Crystals of space group P3m1 that contain carbon: Young's modulus, longitudinal speed of sound, bulk modulus and Poisson's ratio

The table lists the Young's modulus, longitudinal speed of sound, bulk modulus and Poisson's ratio of 9 crystals of space group P3m1 that contain carbon, all calculated with PBE in GPAW.

| crystal | Young's modulus (GPa) | longitudinal speed of sound (km/s) | bulk modulus (GPa) | Poisson's ratio |
|---|---|---|---|---|
| HfMoC | 161.0 | 5.1 | 212 | 0.371 |
| BaZn2TeC | 48.1 | 3.5 | 51 | 0.342 |
| ZrWC | 218.1 | 5.5 | 216 | 0.332 |
| TaSiC2 | 257.5 | 6.5 | 197 | 0.284 |
| Al2CS | 142.2 | 8.0 | 87 | 0.226 |
| Li3LaSeC | 92.1 | 4.9 | 51 | 0.202 |
| Si4SnC5 | 354.9 | 9.7 | 188 | 0.186 |
| SiC2 | 461.2 | 12.5 | 239 | 0.179 |
| SiC | 429.2 | 12.1 | 214 | 0.166 |

HfMoC has the highest Poisson's ratio in the table, 0.371, and SiC the lowest, 0.166. As a rule, the crystals with the higher longitudinal speed of sound show the lower Poisson's ratio. ZrWC and Li3LaSeC run against this trend: ZrWC has the higher longitudinal speed of sound (5.5 km/s against 4.9 km/s), yet its Poisson's ratio is higher, 0.332 against 0.202. Of the crystals in the table, 4 contain silicon. Their mean Poisson's ratio is 0.204, against 0.295 for the remainder.